**Calculated mean nearest-neighbour distance and surface energy of films with (111) faces**

For each of 9 films with (111) faces the table gives mean nearest-neighbour distance and surface energy from PBE calculations run in GPAW.

\begin{tabular}{lrrrr}
\hline
crystal & crystal structure & film & mean nearest-neighbour distance (Å) & surface energy (J/m²) \\
\hline
Rh(111) & fcc & 4.4 Å & 2.652 & 1.99 \\
K(111) & bcc & 16.6 Å & 4.453 & 0.14 \\
In2Pt(111) & antifluorite & 14.9 Å & 2.790 & 0.72 \\
Ti2Ni(111) & antifluorite & 10.1 Å & 2.516 & 1.41 \\
Cu(111) & fcc & 4.2 Å & 2.571 & 1.26 \\
LuGa3(111) & Cu3Au type & 9.8 Å & 2.915 & 0.92 \\
K2Te(111) & antifluorite & 9.5 Å & 3.539 & 0.14 \\
CoSi2(111) & fluorite & 9.3 Å & 2.312 & 1.49 \\
ScPt3(111) & Cu3Au type & 9.2 Å & 2.784 & 1.77 \\
\hline
\end{tabular}

In this table, a larger mean nearest-neighbour distance usually comes with a lower surface energy. Not every pair fits. Although the mean nearest-neighbour distance of Rh(111) is larger than that of Ti2Ni(111) (2.652 Å, 2.516 Å), its surface energy, 1.99 J/m², is higher than the 1.41 J/m² of Ti2Ni(111).

The same deviation occurs for ScPt3(111) and Cu(111). With 2.784 Å against 2.571 Å, ScPt3(111) has the larger mean nearest-neighbour distance, yet its surface energy of 1.77 J/m² is higher than the 1.26 J/m² of Cu(111). With almost equal mean nearest-neighbour distances, 2.790 Å for In2Pt(111) and 2.784 Å for ScPt3(111), the two crystals still differ clearly in surface energy: 0.72 J/m² against 1.77 J/m².